For 7 crystals that contain sulfur, we calculated the band gaps with HSE06, running Quantum ESPRESSO 7.5. Here is what came out. All geometries come from an earlier relaxation with PBEsol. The mean atomic mass needs no calculation, since the formula fixes it.

| crystal | structure | mean atomic mass (u) | band gap (eV) |
|---|---|---|---|
| BaS | rock salt | 84.70 | 3.05 |
| Cs2S3 | Cmc2_1 | 72.40 | 2.41 |
| MgHgS2 | P-4m2 | 72.25 | 2.10 |
| SrS | rock salt | 59.84 | 3.40 |
| K3NaH4S4 | P1 | 22.71 | 4.12 |
| KNa3H4S4 | P1 | 20.03 | 4.17 |
| NaHS | Pmc2_1 | 18.69 | 4.23 |

As a rough rule here, the larger the band gap, the lower the mean atomic mass. The trend does not hold for BaS compared with MgHgS2. With 3.05 eV against 2.10 eV, BaS has the larger band gap, but its mean atomic mass of 84.70 u is higher than that of MgHgS2, which is 72.25 u.

None of the other crystals reaches the band gap of NaHS, which is 4.23 eV, and none goes below that of MgHgS2, which is 2.10 eV. The 3 crystals that contain sodium have a mean band gap of 4.17 eV, compared with 2.74 eV for the rest.